Calculated minimum direct gaps for crystals that contain selenium

Calculated values of the minimum direct gaps for 12 crystals that contain selenium are collected in the table. The calculations used r2SCAN+D4 in VASP 6.6.1. The crystal structures were relaxed beforehand with r2SCAN, a different method from the one used for these values. Unlike the other columns, the mean atomic mass is not calculated but taken from the formula.

```
crystal      structure  mean atomic mass (u)  minimum direct gap (eV)
Mg3Se2S          P-3m1                  43.8                      3.5
MgZn7Se2S6        P3m1                  52.0                      2.2
MgCu2SiSe3S         Cm                  56.1                      1.5
Zn2SeS              Cm                  60.4                      2.2
Mg3Zn2CdSe6       P3m1                  65.8                      1.8
ZnCd2SeS2        I-4m2                  72.2                      1.5
Zn3CdTeSeS2         Cm                  72.4                      0.9
MgCd7Se2S6        P3m1                  72.6                      1.3
MgZnCd2Se4        Amm2                  78.8                      1.6
Cd2SeS          P4/nmm                  84.0                      1.0
KAg3Se2           C2/m                  86.8                      0.4
Cd3TeSe2        P6_3mc                 103.8                      0.6
```

In most cases, a crystal with a larger minimum direct gap has a lower mean atomic mass. Against this tendency, Mg3Zn2CdSe6 has a larger minimum direct gap than MgCu2SiSe3S (1.8 eV against 1.5 eV) and still a higher mean atomic mass (65.8 u against 56.1 u). Likewise, MgZnCd2Se4 does not fit the pattern when set beside Zn3CdTeSeS2. Its minimum direct gap is larger (1.6 eV against 0.9 eV), yet the mean atomic mass of MgZnCd2Se4 is higher than that of Zn3CdTeSeS2, 78.8 u against 72.4 u. Splitting the table, the 6 crystals that contain magnesium give a mean minimum direct gap of 2.0 eV and the remaining ones 1.1 eV. The minimum direct gap ranges from 0.4 eV for KAg3Se2 to 3.5 eV for Mg3Se2S.